The table below lists the minimum direct gaps I have calculated so far for 9 crystals of space group C2/m that contain oxygen, using PBE0 in the unnamed code. I did not relax the structures in this step. They come from an earlier relaxation with PBE. The mean atomic mass in the table is not a calculated result. It follows directly from the formula of each crystal.

\begin{tabular}{lrr}
\hline
crystal & minimum direct gap (eV) & mean atomic mass (u) \\
\hline
MgSiO3 & 7.328 & 20.08 \\
Al2O3 & 7.305 & 20.39 \\
MgGeO3 & 5.229 & 28.99 \\
ZrTiZn2O6 & 4.881 & 36.58 \\
MgSnO3 & 4.439 & 38.20 \\
TiZn2SnO6 & 4.618 & 39.33 \\
V2Cd2O7 & 4.932 & 39.88 \\
HfTiZn2O6 & 4.930 & 45.31 \\
ZnCd3O4 & 1.682 & 58.33 \\
\hline
\end{tabular}

I see a general tendency for a higher mean atomic mass to go with a smaller minimum direct gap. The trend does not hold for HfTiZn2O6 and MgSnO3. Although the mean atomic mass of HfTiZn2O6 is higher (45.31 u compared with 38.20 u), its minimum direct gap of 4.930 eV is larger than the 4.439 eV of MgSnO3.

I also found V2Cd2O7 and ZrTiZn2O6 to go against the trend. The mean atomic mass of V2Cd2O7 is higher, at 39.88 u compared with 36.58 u for ZrTiZn2O6, but its minimum direct gap is larger, at 4.932 eV against 4.881 eV. I find the largest minimum direct gap for MgSiO3, at 7.328 eV, and the smallest minimum direct gap for ZnCd3O4, at 1.682 eV.